## Electron affinity, ionisation energy and band gap across films with (11-20) faces

The table lists the electron affinity, ionisation energy and band gap of 8 films with (11-20) faces, all calculated with rVV10 in Quantum ESPRESSO. The crystal structures rest on a relaxation with PBEsol, carried out before the present calculations.

| crystal | crystal structure | film | electron affinity (eV) | ionisation energy (eV) | band gap (eV) |
|---|---|---|---|---|---|
| Al2CS(11-20) | R3m | 6.9 Å | 3.8 | 4.975 | 1.16 |
| B2PN(11-20) | R3m | 8.7 Å | 4.7 | 4.962 | 0.31 |
| LiCuBrCl(11-20) | P3m1 | 15.5 Å | 3.3 | 5.132 | 1.81 |
| Cd2SeS(11-20) | P3m1 | 8.4 Å | 4.4 | 6.041 | 1.59 |
| MgSe(11-20) | wurtzite | 10.5 Å | 3.6 | 6.326 | 2.68 |
| HgCdTe2(11-20) | R3m | 9.2 Å | 4.2 | 5.085 | 0.84 |
| SnPbSeS(11-20) | R3m | 6.3 Å | 4.1 | 4.380 | 0.24 |
| Ga2SbAs(11-20) | R3m | 8.3 Å | 4.1 | 4.827 | 0.68 |

Crystals with a higher ionisation energy tend to have a larger band gap as well. One exception involves B2PN(11-20) and Ga2SbAs(11-20). Although B2PN(11-20) has the higher ionisation energy, with 4.962 eV against 4.827 eV, its band gap of 0.31 eV is smaller than that of Ga2SbAs(11-20), 0.68 eV.